### Calculated band gap and volume per atom for crystals that contain magnesium

This table covers 9 crystals that contain magnesium. Listed are band gap and volume per atom, calculated at the r2SCAN level with the unnamed plane-wave code. Unlike the other columns, mean atomic mass follows from the formula alone.

```
crystal             band gap (eV)  volume per atom (Å³)  mean atomic mass (u)
TmMg3 (Cu3Au type)           0.00                 25.81                  60.5
Mg2ZnCdS4 (P4/mmm)           0.00                 18.10                  44.3
Mg3As2P4 (P-43m)             0.00                 22.43                  38.5
Mg3ZnSi2 (Pn-3m)             0.00                 20.08                  32.4
LiMg14Hf (Amm2)              0.00                 22.23                  32.9
Mg3Sb2 (Pn-3m)               0.81                 29.00                  63.3
MgSnO2 (Imma)                2.08                 16.97                  43.8
Mg3CdSe4 (P-43m)             2.62                 26.89                  62.7
Mg3ZnC4N8 (R-3m)             2.98                 10.79                  18.6
```

Values of volume per atom range from 10.79 Å³ for Mg3ZnC4N8 to 29.00 Å³ for Mg3Sb2. In most pairs of crystals, the one with the larger volume per atom also has the higher mean atomic mass. An exception: Mg3As2P4 has a volume per atom of 22.43 Å³ against 18.10 Å³ for Mg2ZnCdS4, so the larger value, but a mean atomic mass of 38.5 u against 44.3 u, which is lower. Mg3ZnSi2 and MgSnO2 also break the tendency. Mg3ZnSi2 has the larger volume per atom of the two, 20.08 Å³ against 16.97 Å³, but its mean atomic mass of 32.4 u is lower than the 43.8 u of MgSnO2. The 3 entries that contain zinc have an average volume per atom of 16.32 Å³, compared with 23.89 Å³ for all other entries.